Density, mean nearest-neighbour distance and lattice parameter c of crystals of space group P4/mbm that contain silicon

These 9 crystals of space group P4/mbm that contain silicon are listed with their density, mean nearest-neighbour distance and lattice parameter c, which we calculated with PET-OMat-S in UPET.

| crystal | density (g/cm³) | mean nearest-neighbour distance (Å) | c (Å) |
|---|---|---|---|
| La3Si2 | 5.61 | 2.9100 | 4.4592 |
| Ti2PtSi2 | 7.74 | 2.4702 | 3.8674 |
| Ti2RuSi2 | 5.72 | 2.4647 | 3.8578 |
| Lu2Pd2Si | 10.01 | 2.7368 | 3.7701 |
| Zr2TaSi2 | 7.86 | 2.5944 | 3.7582 |
| Zr3Si2 | 5.85 | 2.6502 | 3.7197 |
| Hf2TaSi2 | 11.41 | 2.5773 | 3.7156 |
| Hf3Si2 | 10.85 | 2.6278 | 3.6867 |
| TiTa2Si2 | 9.92 | 2.5247 | 3.4942 |

Looking at lattice parameter c, the range runs from 3.4942 Å for TiTa2Si2 up to 4.4592 Å for La3Si2. Crystals with a larger lattice parameter c tend to have a lower density, though not in every case.

The trend fails for Lu2Pd2Si and Zr3Si2. Lu2Pd2Si leads in lattice parameter c, 3.7701 Å to 3.7197 Å, and yet its density of 10.01 g/cm³ is higher than the 5.85 g/cm³ of Zr3Si2. With lattice parameter c values of 3.7197 Å and 3.7156 Å, Zr3Si2 and Hf2TaSi2 are close. Their densities, 5.85 g/cm³ and 11.41 g/cm³, are far apart. For the 3 crystals that contain tantalum, the mean lattice parameter c comes to 3.6560 Å. The others average 3.8935 Å.